Computed values: band gap and effective electron mass of crystals that contain germanium

The table covers 10 crystals that contain germanium. Its columns give the band gap and effective electron mass, computed with vdW-DF-cx in VASP 6.6.1. The calculations used structures already relaxed with a different method, PBEsol. Unlike the other values, the mean atomic mass is simply worked out from the formula.

```
crystal      structure  band gap (eV)  electron mass (mₑ)  mean atomic mass (u)
Si6GeCO16          P-4          5.421               0.672                 21.21
GeSnO4            Pnc2          1.400               0.188                 42.56
Ba4SiGe3O12         P1          3.803               0.454                 49.36
CsGeI2Br          Pmm2          0.580               0.180                107.85
ZrGeO4          P4/nbm          3.594               1.003                 37.98
Ba4Si3GeO12         P1          4.294               0.497                 44.91
CsGeI2Cl          Pmm2          0.719               0.122                 98.96
Ba2SiGeO6         P2_1          4.088               0.447                 47.14
TiGeO4            Pnc2          2.456               1.406                 30.75
Si8GeSnC10          Pm          0.993               0.332                 26.81
```

Of all the crystals here, TiGeO4 has the largest effective electron mass: 1.406 mₑ. At the other end sits CsGeI2Cl, with 0.122 mₑ. On the whole, a crystal with a larger effective electron mass also has a larger band gap. This is a tendency, not a law. Compare TiGeO4 and Ba4Si3GeO12. TiGeO4 has the larger effective electron mass, 1.406 mₑ against 0.497 mₑ. But its band gap, 2.456 eV, is smaller than the 4.294 eV of Ba4Si3GeO12. The same happens with ZrGeO4 and Ba2SiGeO6. Of the two, ZrGeO4 has the larger effective electron mass: 1.003 mₑ as against 0.447 mₑ. But the band gap of ZrGeO4 is smaller than that of Ba2SiGeO6, at 3.594 eV as against 4.088 eV. For the 7 crystals that contain oxygen, the effective electron mass averages 0.667 mₑ. For all the others it averages 0.211 mₑ.